We calculated the band gap and formation energy for 8 crystals that contain selenium with PBEsol in VASP 6.6.1. The results are given in the table.

| crystal | structure | band gap (eV) | formation energy (eV/atom) |
|---|---|---|---|
| Mg6TeSeS4 | P3 | 2.6 | −1.269 |
| Mg5ZnTeSe3S2 | Pm | 1.4 | −1.087 |
| Ba4Y2ScAlSe10 | Cm | 1.3 | −1.835 |
| Pd3PtTe2Se2S4 | P1 | 0.8 | −0.283 |
| K3Ta2NbSe9 | P4/mmm | 0.0 | −0.758 |
| TiSeSN2 | I-4m2 | 0.0 | −0.069 |
| GaMo4Se4S4 | Cm | 0.0 | −0.713 |
| VAl4HgSe8 | F-43m | 0.0 | −0.642 |

On the whole, the band gap was smaller where the formation energy was higher. Comparing Pd3PtTe2Se2S4 with K3Ta2NbSe9 gave a counterexample. The formation energy of Pd3PtTe2Se2S4, −0.283 eV/atom, was higher than that of K3Ta2NbSe9, −0.758 eV/atom, whereas its band gap, 0.8 eV, was larger than the 0.0 eV found for K3Ta2NbSe9. The formation energy was highest for TiSeSN2 and lowest for Ba4Y2ScAlSe10, with values of −0.069 eV/atom and −1.835 eV/atom.